Single layers and their calculated electron affinity and ionisation energy

Calculations with HSE06 in VASP provide the electron affinity and ionisation energy of the 11 single layers compiled below. The crystal structures had been relaxed beforehand with rVV10.

| crystal | electron affinity (eV) | ionisation energy (eV) |
|---|---|---|
| HfIn2Se3 | 3.41 | 4.4 |
| SnSe | 3.24 | 4.7 |
| WTe2 | 3.52 | 5.0 |
| SnS | 2.88 | 5.0 |
| BAs | 4.03 | 5.2 |
| GeSnBi4Te8 | 4.30 | 5.4 |
| GeS | 3.01 | 5.5 |
| Sb4Se3S3 | 4.23 | 5.6 |
| GeBi2Te4 | 4.22 | 5.6 |
| Bi4Se3S3 | 4.18 | 5.8 |
| BN | 1.00 | 6.7 |

Among the entries, the highest ionisation energy belongs to BN, at 6.7 eV, and the lowest to HfIn2Se3, at 4.4 eV. Sorting the crystals by electron affinity does not produce any clear ordering in ionisation energy.